# Crystals of two elements: mean nearest-neighbour distance, formation energy and density

Listed here are 13 crystals of two elements with their mean nearest-neighbour distance, formation energy and density. The values come from calculations with PBEsol, run in VASP 6.6.1. Unlike the other columns, the mean atomic mass requires no calculation beyond the formula.

| crystal | mean nearest-neighbour distance (Å) | formation energy (eV/atom) | mean atomic mass (u) | density (g/cm³) |
|---|---|---|---|---|
| TiO (NiAs type) | 2.1357 | -2.6114 | 31.9 | 5.67 |
| MnS2 (Pnnm) | 2.2062 | -0.6994 | 39.7 | 4.91 |
| Si5Sn (P2/m) | 2.3896 | 0.0797 | 43.2 | 3.26 |
| Si5Ge3 (Pmm2) | 2.3748 | 0.0095 | 44.8 | 3.55 |
| SrMg2 (P6_3/mmc) | 3.3211 | -0.1091 | 45.4 | 2.48 |
| ZnCl2 (I-42d) | 2.2669 | -1.1665 | 45.4 | 2.97 |
| Zn6Mo (Fm-3m) | 2.6819 | -0.0073 | 69.7 | 7.43 |
| AlSb (rock salt) | 2.8489 | 0.0254 | 74.4 | 5.34 |
| CoRu (NiAs type) | 2.5348 | 0.1872 | 80.0 | 11.11 |
| NiSb (zinc blende) | 2.4330 | 0.2285 | 90.2 | 6.76 |
| InSn (NiAs type) | 3.0596 | 0.0737 | 116.8 | 6.85 |
| Au2Se3 (Fdd2) | 2.4860 | 0.0052 | 126.2 | 9.23 |
| PbTe (CsCl type) | 3.3889 | -0.1882 | 167.4 | 9.28 |

The density and the mean atomic mass mostly rise together in this table. Against the trend, TiO combines a higher density than SrMg2 (5.67 g/cm³ versus 2.48 g/cm³) with a lower mean atomic mass (31.9 u versus 45.4 u).

The lower density of SrMg2 compared with TiO, despite its heavier atoms, comes from the volume per atom, which is 30.447 Å³ for SrMg2 and 9.351 Å³ for TiO. Since density is the mean atomic mass divided by this volume, the volume difference decides the result. Of the crystals listed, CoRu has the highest density, 11.11 g/cm³, and SrMg2 the lowest, 2.48 g/cm³.